This table holds calculated maximum atomic spin moments for 13 crystals of three elements, obtained with optB86b-vdW in VASP 6.6.1. The geometries used here came from an earlier relaxation with PBEsol. The mean atomic mass was not a calculated result but followed from the formula.

<table>
<tr><th>crystal</th><th>structure</th><th>max. spin moment of an atom (μB)</th><th>mean atomic mass (u)</th></tr>
<tr><td>VAlO3</td><td>R-3</td><td>1.786</td><td>25.2</td></tr>
<tr><td>Mg5Cu2O7</td><td>C2/m</td><td>0.367</td><td>25.8</td></tr>
<tr><td>Al2CuO4</td><td>spinel</td><td>0.635</td><td>25.9</td></tr>
<tr><td>V3CrO8</td><td>Cmmm</td><td>2.402</td><td>27.7</td></tr>
<tr><td>GeFe2O4</td><td>spinel</td><td>3.555</td><td>35.5</td></tr>
<tr><td>Nb3CrN4</td><td>C2/m</td><td>2.248</td><td>48.3</td></tr>
<tr><td>Nb4VN5</td><td>I4/mmm</td><td>1.010</td><td>49.3</td></tr>
<tr><td>AlCo2Cu</td><td>C2/c</td><td>1.006</td><td>52.1</td></tr>
<tr><td>Co8PdRu</td><td>P2/c</td><td>1.597</td><td>67.9</td></tr>
<tr><td>LaCoSi</td><td>P4/nmm</td><td>0.346</td><td>75.3</td></tr>
<tr><td>LaCo2As2</td><td>I4/mmm</td><td>0.785</td><td>81.3</td></tr>
<tr><td>FeRu2Sn3</td><td>Imma</td><td>2.503</td><td>102.4</td></tr>
<tr><td>Al2Co3Au3</td><td>Fmmm</td><td>1.150</td><td>102.7</td></tr>
</table>

No clear relation between maximum atomic spin moment and mean atomic mass showed up in this table.